## Work function, surface energy and density of states near the Fermi level for films with (010) faces: calculated values

For 6 films with (010) faces, the work function, surface energy and density of states near the Fermi level were calculated with PBEsol, using VASP 6.6.1, and are collected in the following table.

| crystal | crystal structure | film | work function (eV) | surface energy (J/m²) | DOS within 0.2 eV of the Fermi level (states/eV per atom) |
|---|---|---|---|---|---|
| PtIrSiGe(010) | Pmc2_1 | 12.2 Å | 4.92 | 2.143 | 0.212 |
| Pd3Ir(010) | P2_1/m | 7.7 Å | 5.29 | 2.221 | 1.652 |
| Co2P(010) | Pnma | 5.2 Å | 4.96 | 2.469 | 1.328 |
| ZrCoH3(010) | Cmcm | 20.6 Å | 4.81 | 2.530 | 0.470 |
| VW(010) | Cmmm | 8.8 Å | 4.89 | 3.149 | 0.894 |
| ZrHfCN(010) | P2_1/m | 8.1 Å | 3.22 | 3.332 | 0.260 |

The work function ranges from 3.22 eV for ZrHfCN(010) to 5.29 eV for Pd3Ir(010). A tendency can be seen for the surface energy to be lower where the work function is larger.

This does not hold for Pd3Ir(010) and PtIrSiGe(010). The work function of Pd3Ir(010) is larger (5.29 eV against 4.92 eV), but its surface energy is higher, at 2.221 J/m² against 2.143 J/m². For Co2P(010) and VW(010), the work function is nearly the same, 4.96 eV against 4.89 eV. Their surface energies, however, are clearly different, 2.469 J/m² against 3.149 J/m².